Table of maximum zone-centre phonon frequencies without LO shift for crystals of space group P3m1

Using MACE 0.3.16 with MACE-MPA-0+D3(BJ), we computed the maximum zone-centre phonon frequencies without LO shift of 8 crystals of space group P3m1. The results are listed in the table. No calculation was needed for the mean atomic mass, as it was obtained from the formula of each crystal.

```
crystal	mean atomic mass (u)	max. phonon at Γ, no LO shift (cm⁻¹)
GaInN2	53.1	656
GePbCO	77.0	502
Mo2TeSeS2	77.1	422
Al4Te2SeS	59.3	400
Zn5SnS6	53.2	338
WMoTe2Se2	115.5	310
AlIn2Sb3	103.7	295
Cd3TeSe2	103.8	184
```

When the crystals were compared, those with a higher maximum zone-centre phonon frequency without LO shift mostly had a lower mean atomic mass. An exception to this was GePbCO: its maximum zone-centre phonon frequency without LO shift (502 cm⁻¹) was higher than that of Zn5SnS6 (338 cm⁻¹), but its mean atomic mass (77.0 u) was higher than that of Zn5SnS6 (53.2 u).